# Crystals of space group R3m: formation energy, minimum optical phonon frequency and volume per atom

We ran PET-OMat-S+D3(BJ) calculations in UPET 0.3.1 on 14 crystals of space group R3m, and what you see in the table are the resulting formation energy, minimum optical phonon frequency and volume per atom. The mean atomic mass column is just worked out from the formula of each crystal.

| crystal | formation energy (eV/atom) | min. optical phonon at Γ (cm⁻¹) | mean atomic mass (u) | volume per atom (Å³) |
|---|---|---|---|---|
| NaAgCl2 | -1.249 | 10.7 | 50 | 27.3 |
| Cd5TeSe2S2 | -0.541 | 19.8 | 91 | 28.4 |
| MgZn2Cd2Te5 | -0.439 | 20.0 | 102 | 31.7 |
| ScInTeSe2 | -0.919 | 26.3 | 89 | 25.9 |
| Cd2AsCl | -0.389 | 27.2 | 84 | 29.3 |
| Al2Ga2InSb5 | -0.050 | 27.6 | 92 | 30.2 |
| Zn3Cd2SeS4 | -0.729 | 31.2 | 63 | 22.3 |
| Zn7Se2S5 | -0.803 | 32.8 | 55 | 20.3 |
| GePbAs2 | 0.150 | 39.0 | 107 | 30.2 |
| AlGa4P5 | -0.441 | 56.0 | 46 | 20.2 |
| YAgTeSe | -1.021 | 56.2 | 101 | 25.5 |
| Mg2PCl | -0.912 | 64.2 | 29 | 24.2 |
| Sc2GaIn2N5 | -0.797 | 74.9 | 46 | 11.5 |
| WS2 | -0.949 | 292.9 | 83 | 17.6 |

A crystal with a higher mean atomic mass here usually also has a larger volume per atom, though it isn't a strict rule. If you compare YAgTeSe with Cd2AsCl, it goes against the trend. YAgTeSe has the higher mean atomic mass (101 u against 84 u), and still its volume per atom (25.5 Å³) is smaller than that of Cd2AsCl (29.3 Å³).